The band gap and maximum atomic spin moment of the 8 crystals of four elements in the following table are calculated values, obtained with PBEsol+U as implemented in the unnamed plane-wave code. Before these calculations, all structures were relaxed with PBEsol.

| crystal | band gap (eV) | max. spin moment of an atom (μB) |
|---|---|---|
| BaLaFe2O6 (R32) | 0.00 | 3.653 |
| LaFe2PbO6 (R32) | 0.00 | 3.634 |
| Nd2AlFeO6 (Fm-3m) | 1.41 | 3.831 |
| La2AlFeO6 (Fm-3m) | 2.19 | 3.856 |
| AlFeBi2O6 (Fm-3m) | 0.53 | 3.856 |
| SrLaFe2O6 (R32) | 0.00 | 3.628 |
| KNaFeF4 (I4mm) | 3.42 | 3.366 |
| KNaMnF4 (I4mm) | 3.20 | 4.131 |

Across these entries, the maximum atomic spin moment does not follow the band gap in any recognizable way. The 4 crystals that contain lanthanum have a mean band gap of 0.55 eV, while the remaining ones average 2.14 eV.

The calculations do not establish that each of these crystals can be made, and some of them have so far existed only on paper.